## Bismuth-doped crystals that contain selenium and their calculated change in volume per atom and substitution energy

The table below gives the change in volume per atom and substitution energy of 17 bismuth-doped crystals that contain selenium, as calculated with r2SCAN+D3(BJ) in the unnamed code.

```
crystal	crystal structure	defect	change in volume (%)	substitution energy (eV)
HfPtTe2Se2	P3m1	Bi-doped, cell of 24 atoms	-1.40	0.6
W2Mo2Te7Se	Pm	Bi-doped, cell of 24 atoms	-1.12	1.1
Zr3TiTe7Se	P3m1	Bi-doped, cell of 36 atoms	-0.81	1.7
Zr2TeSe2S	P3m1	Bi-doped, cell of 48 atoms	-0.59	1.4
GaInTeSe	R3m	Bi-doped, cell of 28 atoms	-0.53	1.5
NbSe2	P6_3/mmc	Bi-doped, cell of 54 atoms	0.04	1.9
Sb2Te2Se	R-3m	Bi-doped, cell of 35 atoms	0.53	-0.4
Sb2TeSe2	R3m	Bi-doped, cell of 35 atoms	0.60	-0.5
ZrSnSe2S2	P2/m	Bi-doped, cell of 24 atoms	0.80	1.6
TaSe2	R3m	Bi-doped, cell of 24 atoms	0.87	1.9
HfSe2	CdI2 type	Bi-doped, cell of 27 atoms	0.93	3.2
Mo2Te3Se	P3m1	Bi-doped, cell of 24 atoms	1.06	1.9
MgSe	rock salt	Bi-doped, cell of 54 atoms	1.47	4.3
Ga3Se2S	P3m1	Bi-doped, cell of 36 atoms	1.98	2.7
Nb2Sn2SeS7	P3m1	Bi-doped, cell of 36 atoms	3.01	3.0
WMoSeS3	P3m1	Bi-doped, cell of 24 atoms	5.47	6.0
NbWSe4	P-6m2	Bi-doped, cell of 24 atoms	5.59	4.0
```

The largest change in volume per atom in the table belongs to Bi-doped NbWSe4 (5.59 %). The smallest is that of Bi-doped HfPtTe2Se2 (-1.40 %). Crystals with a higher substitution energy tend, on the whole, to have a larger change in volume per atom as well.

The tendency does not hold for Bi-doped Zr3TiTe7Se and Bi-doped Sb2TeSe2. With a substitution energy of 1.7 eV, Bi-doped Zr3TiTe7Se lies above Bi-doped Sb2TeSe2 at -0.5 eV, yet the change in volume per atom of Bi-doped Zr3TiTe7Se is smaller, with -0.81 % against 0.60 %. An additional case of this kind is given by Bi-doped Zr2TeSe2S and Bi-doped Sb2Te2Se, for which the higher substitution energy belongs to Bi-doped Zr2TeSe2S (1.4 eV, compared with -0.4 eV for Bi-doped Sb2Te2Se), whereas the change in volume per atom of Bi-doped Zr2TeSe2S is smaller (-0.59 %, compared with 0.53 %). All defects considered are neutral. Their energies are given for atoms exchanged with the pure elements.